# Computed values of densities for crystals that contain mercury

The densities of 12 crystals that contain mercury were calculated with r2SCAN by means of VASP. The values are reported in the table below. The mean atomic mass given in the table is not a result of the calculations but follows directly from the formula.

```
crystal,mean atomic mass (u),density (g/cm³)
CdHgSn2Se2 (Pmma),118.1,7.280
Hg4Pt (Im-3m),199.5,13.222
BeHg2SeS2 (P3m1),92.2,6.673
Cu2HgSnS4 (I-42m),71.8,5.588
NaSrHg2 (Heusler),127.9,7.498
Hg2TeSe (I-42d),151.9,7.758
ZnHg2Te3 (I-4m2),141.6,7.104
Zn3CdHgSe5 (Imm2),90.4,5.961
CdHg2C3N6 (C2/m),52.8,6.305
LiErHg2 (Heusler),143.8,10.929
CdCu4HgSi2O8 (Pm),47.0,6.518
CdHgSn2Se2 (Pccm),118.1,7.270
```

In general, a higher density is accompanied by a higher mean atomic mass, although the relation is not strict. The tendency does not hold for CdHgSn2Se2 (Pmma) and ZnHg2Te3. Here CdHgSn2Se2 (Pmma) has the higher density (7.280 g/cm³, against 7.104 g/cm³ for ZnHg2Te3), but its mean atomic mass, 118.1 u, is lower than the 141.6 u found for ZnHg2Te3.

The density of a crystal is the mean atomic mass divided by the volume per atom. With the mass in u and the volume in Å³, the quotient is multiplied by 1.6605 to obtain the density in g/cm³. Of all entries, the density of Hg4Pt is the highest, with 13.222 g/cm³. The density of Cu2HgSnS4 is the lowest, with 5.588 g/cm³. Calculations of this kind do not show whether all of these crystals can be made, and some of them exist only on paper.